For 11 crystals that contain germanium we compute the mean nearest-neighbour distance and formation energy with PBE+D3 in CP2K. The table gives the values. The formula fixes the mean atomic mass, so this column is not a calculated result.

| crystal | structure | mean atomic mass (u) | mean nearest-neighbour distance (Å) | formation energy (eV/atom) |
|---|---|---|---|---|
| SiGeSn2O8 | P1 | 38.8 | 1.799 | -1.601 |
| Sr6GeSnO2 | P4/mmm | 74.9 | 2.766 | -1.498 |
| Sr6GeSnO2 | Pmma | 74.9 | 2.759 | -1.496 |
| CsGeI3 | cubic perovskite | 117.2 | 3.257 | -1.157 |
| GeS2 | P4_2/nmc | 45.6 | 2.262 | -0.379 |
| GeSe2 | P4_2/nmc | 76.9 | 2.418 | -0.213 |
| GeSn3Te8 | P2/m | 120.8 | 3.019 | -0.109 |
| Ge7Sn | Cm | 78.4 | 2.512 | 0.029 |
| GeTe2 | P4_2/nmc | 109.3 | 2.694 | 0.030 |
| Si2Ge3Sn2C | Pm | 65.4 | 2.242 | 0.270 |
| GeSn3C2 | Cm | 75.5 | 2.298 | 0.808 |

The mean atomic mass and the mean nearest-neighbour distance tend to move together: where the mean atomic mass is higher, the mean nearest-neighbour distance is usually larger too. A case that does not fit is the comparison of Ge7Sn (mean atomic mass 78.4 u, mean nearest-neighbour distance 2.512 Å) with Sr6GeSnO2 (P4/mmm) (mean atomic mass 74.9 u, mean nearest-neighbour distance 2.766 Å), where the higher mean atomic mass is accompanied by a smaller mean nearest-neighbour distance. CsGeI3 gives the largest mean nearest-neighbour distance, 3.257 Å. At the other end, SiGeSn2O8 gives 1.799 Å. Along the series GeS2 2.262 Å, GeSe2 2.418 Å, GeTe2 2.694 Å, where only one element moves down its group, the mean nearest-neighbour distance rises at each step.